I calculated static permittivity, electronic permittivity and lattice parameter a for 10 crystals with the rutile structure with r2SCAN, using the unnamed plane-wave code. The results are collected in the table below.

| crystal | static relative permittivity | electronic relative permittivity | a (Å) |
|---|---|---|---|
| MgBr2 | 9.4 | 3.33 | 6.39 |
| MgCl2 | 7.6 | 2.86 | 5.95 |
| ThO2 | 17.5 | 4.01 | 5.26 |
| CeO2 | 26.5 | 5.68 | 5.11 |
| SnO2 | 11.2 | 4.12 | 4.76 |
| ZnF2 | 7.5 | 2.42 | 4.70 |
| MgF2 | 5.1 | 1.95 | 4.62 |
| MgH2 | 9.3 | 3.63 | 4.48 |
| GeO2 | 12.9 | 4.01 | 4.41 |
| SiO2 | 10.6 | 3.26 | 4.19 |

The largest value of lattice parameter a in this set, 6.39 Å, is that of MgBr2. The smallest, 4.19 Å, is that of SiO2. The electronic permittivity and the lattice parameter a do not appear to be related in any clear way here. Averaged over the 4 crystals that contain magnesium, the lattice parameter a is 5.36 Å, against 4.74 Å for the remaining ones.